With PET-MAD-S 1.6+D3(BJ) in UPET 0.3.1, the density, Young's modulus and volume per atom were calculated for 13 crystals that contain yttrium. The results are listed in the table. The column of mean atomic mass comes from the formula, not from the calculations.

| crystal | density (g/cm³) | Young's modulus (GPa) | mean atomic mass (u) | volume per atom (Å³) |
|---|---|---|---|---|
| Y4As2S3 (P-6m2) | 4.38 | 91 | 66.85 | 25.358 |
| CsYF4 (R-3m) | 4.54 | 66 | 49.63 | 18.162 |
| YGaInN3 (Cc) | 6.00 | 142 | 52.58 | 14.546 |
| Y3AlGa3InN8 (Pm) | 5.39 | 126 | 45.61 | 14.057 |
| Y2AlGa2InN6 (P1) | 5.53 | 165 | 45.26 | 13.602 |
| Y6AlInN8 (C2/m) | 6.08 | 249 | 49.21 | 13.433 |
| Y2ScInN4 (C2/m) | 6.21 | 271 | 49.20 | 13.147 |
| YScInN3 (I4mm) | 6.28 | 287 | 48.45 | 12.817 |
| YSc2N3 (Immm) | 4.96 | 346 | 36.81 | 12.310 |
| YAl2Ga4InN8 (Pm) | 5.48 | 202 | 40.54 | 12.275 |
| YSc4N5 (I4/mmm) | 4.74 | 369 | 33.88 | 11.867 |
| YAlN2 (R-3m) | 5.31 | 285 | 35.98 | 11.248 |
| YSc2Al2N5 (C2/m) | 4.69 | 340 | 30.28 | 10.712 |

At the top of the range in Young's modulus stands YSc4N5, with 369 GPa. At the bottom stands CsYF4, with 66 GPa. When the crystals are compared, a larger volume per atom is usually matched by a lower Young's modulus. YSc2N3 is an exception. Its volume per atom is larger than that of YAlN2 (12.310 Å³ against 11.248 Å³). Yet its Young's modulus, 346 GPa, is higher than that of YAlN2, 285 GPa. Of these crystals, 5 contain scandium. Their mean Young's modulus is 323 GPa. For the others, it is 166 GPa.